Table: band gap, electron affinity and ionisation energy of films with (11-20) faces

Calculations with WC in SIESTA 5.4.2 gave the band gap, electron affinity and ionisation energy listed here. The table holds 12 films with (11-20) faces. Before these calculations, the structures had been relaxed with PBE.

```
crystal,crystal structure,film,band gap (eV),electron affinity (eV),ionisation energy (eV)
Li2TaNbO6(11-20),R-3,10.4 Å,3.1,3.673,6.8
BN(11-20),wurtzite,8.9 Å,3.8,2.892,6.7
YAlO3(11-20),R-3c,8.0 Å,3.9,2.438,6.3
AlInCdO4(11-20),R3m,6.7 Å,1.2,4.885,6.1
Mg3HgSeS3(11-20),P3m1,4.1 Å,2.7,3.208,5.9
Ba2ScTaS6(11-20),R-3,10.6 Å,0.8,4.925,5.7
AlGa2N3(11-20),P3m1,9.5 Å,1.8,3.874,5.7
AlGa2P3(11-20),P3m1,3.9 Å,2.0,3.620,5.6
Al2Ga3P5(11-20),R3m,5.8 Å,0.5,4.960,5.4
GaAlAs2(11-20),R3m,8.1 Å,1.1,3.990,5.1
In2SbP(11-20),P3m1,6.7 Å,0.7,4.215,4.9
ZnGeAsP(11-20),R3m,8.0 Å,0.2,4.612,4.9
```

Consider the 3 crystals that contain oxygen. On average their ionisation energy is 6.4 eV. The remaining crystals average 5.5 eV. Crystals with a higher ionisation energy mostly have a larger band gap as well. Li2TaNbO6(11-20) and YAlO3(11-20) are one exception. The ionisation energy of Li2TaNbO6(11-20) is higher (6.8 eV against 6.3 eV). But its band gap is smaller (3.1 eV against 3.9 eV).